### Comparison of films with (100) faces by band gap and ionisation energy

Listed are 9 films with (100) faces together with their band gap and ionisation energy. The numbers come from calculations with LDA, run in GPAW. The crystal structures were relaxed beforehand with r2SCAN, a different method from the one used for the values here.

```
crystal	crystal structure	film	band gap (eV)	ionisation energy (eV)
Si2Sn(100)	I-4m2	8.2 Å, H-capped	0.745	4.597
AlIn2As3(100)	I-4m2	6.3 Å	0.333	5.208
BPS4(100)	I-4	7.9 Å	1.935	5.335
GaAlAs2(100)	Pmn2_1	10.1 Å	0.781	5.338
Cd2TeSe(100)	Pmn2_1	8.9 Å	1.408	5.794
ZrSO(100)	P4/nmm	7.2 Å	1.782	6.190
LiC(100)	Immm	7.3 Å	3.296	6.190
ZrBN2Cl(100)	I-4m2	7.8 Å	2.293	6.696
SiO2(100)	P4_12_12	7.6 Å	5.758	7.878
```

The highest ionisation energy in the table belongs to SiO2(100), at 7.878 eV. At the other end, Si2Sn(100) has the lowest ionisation energy, at 4.597 eV. By and large, the ionisation energy and the band gap rise together here: where the ionisation energy is higher, the band gap is usually larger too. The trend does not hold for Cd2TeSe(100) compared with BPS4(100). Although Cd2TeSe(100) has the higher ionisation energy, 5.794 eV against 5.335 eV, its band gap of 1.408 eV is smaller than the 1.935 eV of BPS4(100).